We calculate the minimum direct gaps of 6 crystals of space group I4/mmm that contain oxygen. We use HSE06@PBE and run the calculations in GPAW. The table below shows the results. The crystal structures come from an earlier relaxation with LDA. The mean atomic mass is not a calculated result. It follows from the formula alone.

\begin{tabular}{lrr}
\hline
crystal & mean atomic mass (u) & minimum direct gap (eV) \\
\hline
Lu2MgO4 & 63 & 5.41 \\
Ba2SnO4 & 65 & 5.13 \\
Na4Br2O & 38 & 3.81 \\
Ta2O5 & 63 & 3.47 \\
Nb2O5 & 38 & 2.92 \\
Ca4P2O & 34 & 2.43 \\
\hline
\end{tabular}

Ca4P2O shows the smallest minimum direct gap, 2.43 eV. Lu2MgO4 shows the largest, 5.41 eV. Crystals with a higher mean atomic mass mostly have a larger minimum direct gap as well. Lu2MgO4 has a mean atomic mass of 63 u and a minimum direct gap of 5.41 eV. Ba2SnO4 has a higher mean atomic mass, 65 u. Its minimum direct gap, 5.13 eV, is nonetheless smaller. This pair goes against the trend.